The table lists 7 arsenic-doped crystals. For each crystal it gives the distance to the site's neighbours and maximum gap near the Fermi level. All values were calculated with PBEsol in VASP.

```
crystal,crystal structure,defect,mean distance to neighbours (Å),max. gap near the Fermi level (eV)
MgTe,wurtzite,"As-doped, cell of 36 atoms",2.5746,2.3
Cd2TeSe,P3m1,"As-doped, cell of 36 atoms",2.5718,0.2
LaCuTeO,P4/nmm,"As-doped, cell of 32 atoms",2.4180,1.0
ZnS,zinc blende,"As-doped, cell of 32 atoms",2.3716,1.8
AlN,zinc blende,"As-doped, cell of 32 atoms",2.2576,1.4
AlGaIn2N4,I-4,"As-doped, cell of 32 atoms",2.1428,0.5
LiTaO3,R3c,"As-doped, cell of 40 atoms",1.8817,2.7
```

Of all crystals here, As-doped LiTaO3 has the largest maximum gap near the Fermi level. Its value is 2.7 eV. The smallest maximum gap near the Fermi level is that of As-doped Cd2TeSe, at 0.2 eV. No clear link between the maximum gap near the Fermi level and the distance to the site's neighbours appears in this table.